This table holds density of states near the Fermi level and minimum optical phonon frequency for 13 crystals of space group P-4m2. The calculations used PBE as implemented in GPAW 26.7.0.

| crystal | DOS within 0.2 eV of the Fermi level (states/eV per atom) | min. optical phonon at Γ (cm⁻¹) |
|---|---|---|
| WSiC2 | 0.689 | 191.6 |
| Si3C | 0.121 | 188.2 |
| Si2GeC | 0.195 | 144.8 |
| MgCuS2 | 0.812 | 99.5 |
| InBAs2 | 0.045 | 74.8 |
| AlSbP2 | 0.340 | 71.6 |
| CdCuS2 | 0.802 | 71.2 |
| Ga2SbAs | 0.397 | 61.0 |
| In2SbAs | 0.429 | 43.3 |
| GaSbAs2 | 0.469 | 37.9 |
| Sb2AsP | 0.404 | 27.7 |
| TaSiGe2 | 0.768 | 16.6 |
| PbC3 | 0.375 | -26.7 |

In this set, the density of states near the Fermi level does not follow the minimum optical phonon frequency in any clear way. The highest density of states near the Fermi level is found for MgCuS2 (0.812 states/eV per atom), the lowest density of states near the Fermi level for InBAs2 (0.045 states/eV per atom). The minimum optical phonon frequency of AlSbP2 is 71.6 cm⁻¹, close to the 71.2 cm⁻¹ of CdCuS2. Yet the density of states near the Fermi level is 0.340 states/eV per atom for AlSbP2 and 0.802 states/eV per atom for CdCuS2.

A minus sign in the frequency column marks an imaginary frequency. Such a frequency means that this form of the structure is not stable.